Table of effective hole mass, effective electron mass and mean nearest-neighbour distance: crystals of space group I-4m2

This table holds calculated effective hole mass, effective electron mass and mean nearest-neighbour distance for 11 crystals of space group I-4m2. The calculations were done in SIESTA at the PBE level.

```
crystal    hole mass (mₑ)  electron mass (mₑ)  mean nearest-neighbour distance (Å)
Al2GaAs3             0.16                0.08                                2.497
Hf2SiGeO8            2.60                0.56                                1.785
AlIn2AsP2            0.15                0.07                                2.521
Zn4CdS5              0.38                0.16                                2.373
ZrHf2SiO8            3.69                0.59                                1.859
Lu2ScInN4            0.34                0.27                                2.313
HfTiO4               2.62                0.80                                1.999
CsGaF4               5.55                0.65                                2.035
Zn4CdTe5             0.19                0.08                                2.685
YScP2O8              2.55                3.04                                1.680
Y2ScInN4             0.40                0.31                                2.336
```

On the whole, a larger effective electron mass goes together with a smaller mean nearest-neighbour distance in this table. One exception is HfTiO4. Its effective electron mass is larger than that of Hf2SiGeO8 (0.80 mₑ against 0.56 mₑ), and still its mean nearest-neighbour distance, at 1.999 Å, is larger than that of Hf2SiGeO8, at 1.785 Å. No crystal in the table exceeds the mean nearest-neighbour distance of Zn4CdTe5, which is 2.685 Å, and none falls below that of YScP2O8, which is 1.680 Å.